Calculated volume per atom and density of crystals that contain carbon

For this screening we calculated the volume per atom and density of 9 crystals that contain carbon using PET-OMAD-S as implemented in UPET, and the results are collected in the table.

```
crystal	volume per atom (Å³)	density (g/cm³)
Si5Sn2C (R3m)	20.4	3.960
Nb6WC2O5 (P3m1)	11.8	8.516
TiNbAlC (P6_3mc)	13.9	5.365
TaVWC3 (P3m1)	10.0	12.493
Nb2C (CdI2 type)	13.8	7.918
Si5GeC2 (Pmm2)	14.8	3.336
NbWCN (P3m1)	10.6	11.814
SiGeC (P3m1)	14.0	4.465
Ta3CN2 (Pmm2)	11.5	14.053
```

- The largest volume per atom belongs to Si5Sn2C and the smallest volume per atom to TaVWC3, with 20.4 Å³ and 10.0 Å³ respectively.
- There is a general tendency for a higher density to come with a smaller volume per atom, with some exceptions.
- An exception to this trend shows up with Si5Sn2C and Si5GeC2. Although Si5Sn2C has the higher density of the two (3.960 g/cm³ against 3.336 g/cm³), its volume per atom is larger, at 20.4 Å³ against 14.8 Å³.
- Why is Si5Sn2C denser than Si5GeC2 when its volume per atom is larger? Its atoms are heavier on average (48.73 u against 29.63 u), and that outweighs the extra volume.